The table lists the minimum direct gap, ionisation energy and electron affinity of 7 films that contain phosphorus, calculated with WC in Quantum ESPRESSO. Prior to these calculations, each structure was relaxed using PBE.

| crystal | crystal structure | film | minimum direct gap (eV) | ionisation energy (eV) | electron affinity (eV) |
|---|---|---|---|---|---|
| B2PN(11-20) | P3m1 | 8.7 Å | 0.96 | 4.7 | 3.94 |
| Al2GaP3(11-20) | P3m1 | 7.8 Å | 1.48 | 5.6 | 4.34 |
| AlP(110) | zinc blende | 7.8 Å | 1.75 | 5.8 | 4.39 |
| In2AsP(100) | Pmn2_1 | 6.4 Å | 0.58 | 5.1 | 4.50 |
| Al5As4P(11-20) | R3m | 6.0 Å | 0.35 | 5.4 | 5.09 |
| BP(110) | zinc blende | 9.6 Å | 1.46 | 5.6 | 5.13 |
| Al3AsP2(010) | Imm2 | 5.9 Å | 0.58 | 5.4 | 5.17 |

As the minimum direct gap rises, the ionisation energy mostly rises too, though not in every case. B2PN(11-20) runs against this trend: its minimum direct gap is larger than that of Al5As4P(11-20) (0.96 eV against 0.35 eV), yet its ionisation energy, at 4.7 eV, is lower than the 5.4 eV of Al5As4P(11-20). Taken as a group, the 3 crystals that contain arsenic have a mean minimum direct gap of 0.50 eV, while the others have one of 1.41 eV.